Using the unnamed code with r2SCAN+D3(BJ), band gap and volume per atom were calculated for 7 crystals of space group I-4m2 that contain sulfur. The table gives the results. No calculation lies behind the mean atomic mass. It is fixed by the composition in the formula.

| crystal | band gap (eV) | volume per atom (Å³) | mean atomic mass (u) |
|---|---|---|---|
| Hg3TeS2 | 0.0 | 28.506 | 132.2 |
| Cd3TeS2 | 1.0 | 27.930 | 88.2 |
| LiIn2BiS2 | 0.0 | 26.653 | 84.9 |
| ZnCd2Se2S | 1.4 | 25.153 | 80.0 |
| MgHg4S5 | 0.4 | 24.920 | 98.7 |
| Cd5S4O | 1.2 | 22.804 | 70.6 |
| Zn3TeS2 | 1.7 | 21.979 | 64.6 |

Of all entries, Hg3TeS2 has the largest volume per atom (28.506 Å³) and Zn3TeS2 the smallest (21.979 Å³). A higher mean atomic mass tends to come with a larger volume per atom in this set.

MgHg4S5 and LiIn2BiS2 go against this: MgHg4S5 has the higher mean atomic mass (98.7 u against 84.9 u), yet its volume per atom is smaller, 24.920 Å³ against 26.653 Å³. The volume per atom climbs steadily down the group in Zn3TeS2 21.979 Å³, Cd3TeS2 27.930 Å³, Hg3TeS2 28.506 Å³.